This page collects calculated maximum shift of a host atom and defect formation energy for 16 fluorine interstitials. The calculations used r2SCAN in the unnamed plane-wave code.

| crystal | crystal structure | defect | max. shift of a host atom (Å) | defect formation energy (eV) |
|---|---|---|---|---|
| SiC | P6_3mc | F interstitial, cell of 33 atoms | 0.091 | 2.3 |
| ThAgPO | P4/nmm | F interstitial, cell of 33 atoms | 0.184 | -1.5 |
| InGaZnO4 | R3m | F interstitial, cell of 29 atoms | 0.208 | 0.3 |
| Ga3Sb2As | Imm2 | F interstitial, cell of 31 atoms | 0.264 | -2.0 |
| PbSe | rock salt | F interstitial, cell of 33 atoms | 0.277 | -2.0 |
| CdO | rock salt | F interstitial, cell of 33 atoms | 0.348 | 0.9 |
| BaCuAs | P6_3/mmc | F interstitial, cell of 25 atoms | 0.355 | -4.0 |
| YSc4InN6 | C2 | F interstitial, cell of 37 atoms | 0.359 | 0.7 |
| Ta2F | Fmmm | F interstitial, cell of 37 atoms | 0.361 | -1.0 |
| CdHgTeSe | P3m1 | F interstitial, cell of 37 atoms | 0.397 | -2.0 |
| Ti2NbWO8 | Cm | F interstitial, cell of 37 atoms | 0.480 | -1.7 |
| InHO2 | Pmn2_1 | F interstitial, cell of 33 atoms | 0.496 | 1.0 |
| C | diamond | F interstitial, cell of 55 atoms | 0.503 | 12.8 |
| SiGe | zinc blende | F interstitial, cell of 33 atoms | 0.838 | -1.2 |
| Mg2ZnCdO4 | P4/mmm | F interstitial, cell of 33 atoms | 1.244 | -0.2 |
| Ba2TiPbO6 | P4mm | F interstitial, cell of 31 atoms | 1.897 | -0.4 |

The maximum shift of a host atom ranges from 0.091 Å for the F interstitial in SiC to 1.897 Å for the F interstitial in Ba2TiPbO6. In these crystals, defect formation energy and maximum shift of a host atom do not appear to be related in any clear way. Defect energies are given for atoms exchanged with the pure elements. The defects themselves are neutral.